Calculated minimum direct gaps of crystals of three elements

Using GLLB-SC calculations run in GPAW 26.7.0, the minimum direct gaps were determined for 12 crystals of three elements. The results are shown below. Before these calculations, the structures were relaxed with a different method, HSE06. The mean atomic mass given in the table is not a calculated result but follows directly from the chemical formula.

```
crystal          structure  minimum direct gap (eV)  mean atomic mass (u)
Pt8SeS7                 P1                      0.9                   117
Bi2SeO2             I4/mmm                      2.5                   106
Ge2Bi2S5                Cm                      1.4                    80
Mg3BeTe4             P-43m                      4.3                    74
Mg4Te3S                 Cm                      3.9                    64
YTaO4                 P2/c                      7.2                    56
ZnGeP2               I-42d                      2.3                    50
MgSnO3    cubic perovskite                      4.9                    38
KNbO3                 P4mm                      4.5                    36
ZrTiO4               I-4m2                      4.7                    34
TiZnO3              I4/mcm                      3.4                    32
Li2CO3            P6_3/mcm                      7.4                    12
```

On the whole, the minimum direct gap runs against the mean atomic mass, with crystals of higher mean atomic mass mostly showing a smaller minimum direct gap. Comparing YTaO4 with TiZnO3 shows a departure from the tendency: YTaO4 has the higher mean atomic mass (56 u versus 32 u) but the larger minimum direct gap (7.2 eV versus 3.4 eV). The two ends of the range in minimum direct gap are marked by Li2CO3, with 7.4 eV, and by Pt8SeS7, with 0.9 eV.